The table lists the distance to the site's neighbours, substitution energy and change in volume per atom of 7 point defects in crystals that contain oxygen. All values were calculated with r2SCAN in VASP.

```
crystal,crystal structure,defect,mean distance to neighbours (Å),substitution energy (eV),change in volume (%)
BPO4,I-4,"Cd-doped, cell of 30 atoms",2.1106,6.064,15.9
TiO2,Pbcn,"Bi-doped, cell of 24 atoms",2.1837,7.815,4.9
RuO2,P4_2/mnm,"Nb-doped, cell of 24 atoms",1.9847,-5.074,2.0
TaVO5,Pnma,"Mo-doped, cell of 28 atoms",1.7627,2.136,1.8
Al2O3,R-3c,"Cu-doped, cell of 40 atoms",1.9777,7.267,0.8
BaTiO3,Amm2,"Gd-doped, cell of 30 atoms",2.7618,-0.210,-2.6
SrCO3,R-3c,"Mg-doped, cell of 40 atoms",2.1570,1.589,-6.2
```

The largest distance to the site's neighbours in the table belongs to Gd-doped BaTiO3, at 2.7618 Å. The smallest belongs to Mo-doped TaVO5, at 1.7627 Å. Compare the distance to the site's neighbours with the change in volume per atom. No clear pattern appears. Bi-doped TiO2 and Mg-doped SrCO3 have nearly the same distance to the site's neighbours: 2.1837 Å and 2.1570 Å. Their changes in volume per atom differ clearly: 4.9 % and -6.2 %. The defects are neutral. Their energies are for atoms exchanged with the pure elements.